# The Young's modulus and elastic constant C13 of crystals of space group R3m

For 9 crystals of space group R3m, the following table gives the Young's modulus and elastic constant C13 as calculated with AM05 in SIESTA.

| crystal | Young's modulus (GPa) | C13 (GPa) |
|---|---|---|
| AlInO3 | 223.8 | 122 |
| BaTiO3 | 171.3 | 38 |
| MgGeN2 | 165.4 | 52 |
| MgSnN2 | 133.9 | 54 |
| GaAlAs2 | 104.8 | 34 |
| GaAlSb2 | 78.2 | 26 |
| KLaBrN | 55.2 | 20 |
| Mg2Zn3Se5 | 53.7 | 34 |
| MgHgS2 | 45.3 | 37 |

On the whole, crystals with a higher Young's modulus also have a higher elastic constant C13, though not every pair follows this. Not every crystal fits, though. GaAlSb2 has a higher Young's modulus than MgHgS2 (78.2 GPa against 45.3 GPa), yet a lower elastic constant C13 (26 GPa against 37 GPa). BaTiO3 and MgSnN2 also go against the trend: BaTiO3 has the higher Young's modulus (171.3 GPa against 133.9 GPa), yet its elastic constant C13 of 38 GPa is lower than the 54 GPa of MgSnN2. No crystal here goes above the Young's modulus of AlInO3, which is 223.8 GPa, or below that of MgHgS2, which is 45.3 GPa.